# Values of band gap and effective electron mass in crystals of space group C2

For 8 crystals of space group C2 I have put together the band gap and effective electron mass below. None of these numbers are measured. They come from r2SCAN+rVV10 calculations run in VASP. For the crystal structures, a relaxation with another method, PBEsol, was done first. Only the mean atomic mass is not a calculated value here. It is taken from the formula of each crystal.

```
crystal     band gap (eV)  mean atomic mass (u)  electron mass (mₑ)
ScInSi2O7             4.2                    30                0.53
Si3GeO8               5.4                    24                0.56
ZrHfSn2Se8            1.2                    95                0.60
SnC3O8                3.5                    24                0.70
ZrSi3O8               5.6                    25                0.65
AuAsP2O7              2.4                    41                1.37
AuAsP2S7              1.1                    51                0.48
AuAsP2Se7             0.7                    81                0.40
```

ZrSi3O8 has the largest band gap in the table, at 5.6 eV. The smallest band gap belongs to AuAsP2Se7, at 0.7 eV. The mean atomic mass and the band gap mostly move in opposite directions here, with a higher mean atomic mass usually meaning a smaller band gap. An example that does not fit is ZrSi3O8, whose mean atomic mass of 25 u is higher than the 24 u of SnC3O8, while its band gap, at 5.6 eV, is larger than the 3.5 eV of SnC3O8. Among the 3 crystals that contain silicon, the band gap averages 5.1 eV, while the other crystals average 1.8 eV.